### Ionisation energy, mean nearest-neighbour distance, surface energy and band gap for a set of films that contain phosphorus

So far, 11 films that contain phosphorus have been calculated with LDA in the unnamed plane-wave code, and their ionisation energy, mean nearest-neighbour distance, surface energy and band gap are listed in the table.

| crystal | crystal structure | film | ionisation energy (eV) | mean nearest-neighbour distance (Å) | surface energy (J/m²) | band gap (eV) |
|---|---|---|---|---|---|---|
| InCuPI(11-20) | R3m | 10.3 Å | 5.100 | 2.3495 | 0.530 | 0.839 |
| In3AsP2(11-20) | P3m1 | 8.3 Å | 5.270 | 2.5177 | 0.711 | 1.079 |
| Ga2AsP(11-20) | R3m | 7.8 Å | 5.306 | 2.3373 | 0.868 | 0.954 |
| InP(10-10) | wurtzite | 7.1 Å | 5.332 | 2.4716 | 0.671 | 1.145 |
| Ga3AsP2(11-20) | P3m1 | 5.8 Å | 5.422 | 2.3347 | 0.965 | 0.179 |
| Al2Ga2As3P(11-20) | R3m | 7.9 Å | 5.440 | 2.3756 | 0.874 | 1.016 |
| AlInP2(11-20) | R3m | 8.0 Å | 5.658 | 2.3860 | 0.863 | 1.272 |
| GaAlP2(11-20) | P3m1 | 9.6 Å | 5.773 | 2.3133 | 0.949 | 1.590 |
| BP(11-20) | wurtzite | 7.9 Å | 5.811 | 1.8893 | 2.034 | 0.969 |
| Ga5AsP2N2(11-20) | R3m | 3.6 Å | 5.842 | 2.0233 | 0.467 | 2.120 |
| Al2GaP3(11-20) | P3m1 | 3.8 Å | 6.039 | 2.2702 | 0.867 | 2.006 |

Crystals with a larger band gap mostly have a higher ionisation energy as well, though not in every case. Against this trend, In3AsP2(11-20) has a larger band gap than Ga3AsP2(11-20) (1.079 eV and 0.179 eV), but its ionisation energy of 5.270 eV is lower than the 5.422 eV of Ga3AsP2(11-20).